PBE+U calculations in VASP 6.6.1 gave the maximum atomic spin moment and volume per atom listed here for 9 crystals of four elements.

| crystal | max. spin moment of an atom (μB) | volume per atom (Å³) |
|---|---|---|
| Rb3YV2O8 (P-3m1) | 0.0 | 18.36 |
| Na2NiSbF7 (Imma) | 1.8 | 14.52 |
| Na3LiNi4F12 (Pm) | 1.8 | 11.43 |
| CoNi3Sb4O12 (P-1) | 2.7 | 11.87 |
| Li2CoS2O8 (P2_1/c) | 2.8 | 12.00 |
| Sr2LaMn3O9 (C2/m) | 3.5 | 11.83 |
| Ba5Mn4MoO15 (Cmmm) | 3.8 | 13.29 |
| CsMnCdF6 (Imma) | 3.8 | 18.33 |
| NaTi2Mn6O13 (R-3) | 4.1 | 11.69 |

Rb3YV2O8 has the largest volume per atom in the table, 18.36 Å³, and Na3LiNi4F12 the smallest, 11.43 Å³. In this table, maximum atomic spin moment and volume per atom show no clear relation. Not all of these crystals need be makeable: such calculations do not show this, and some exist only on paper.